### Work function and density of states near the Fermi level in a set of films that contain tantalum

The table below lists the work function and density of states near the Fermi level of 8 films that contain tantalum, as calculated with optB88-vdW in CP2K. The underlying structures are those obtained from an earlier relaxation with r2SCAN.

```
crystal        crystal structure    film  work function (eV)  DOS within 0.2 eV of the Fermi level (states/eV per atom)
Ta8Pt(100)                I4/mmm   9.6 Å                 4.2                                                       1.14
TaSn2(101)                I4/mcm  10.8 Å                 4.5                                                       0.59
TiTa2Si2(100)             P4/mbm   6.6 Å                 4.5                                                       1.08
TaSiC2(11-20)                R3m   9.6 Å                 4.3                                                       0.26
TaWN2(100)                  Imm2   5.8 Å                 4.8                                                       0.62
TiTaCN(11-20)                R3m   6.1 Å                 4.1                                                       0.46
TaN(11-20)               WC type   4.4 Å                 4.5                                                       1.11
TaAl5Rh4(110)             P4/mmm   6.2 Å                 4.8                                                       0.66
```

No clear relation between the work function and the density of states near the Fermi level appears in this table. At the upper end of the range of densities of states near the Fermi level stands Ta8Pt(100) with 1.14 states/eV per atom, and at the lower end TaSiC2(11-20) with 0.26 states/eV per atom.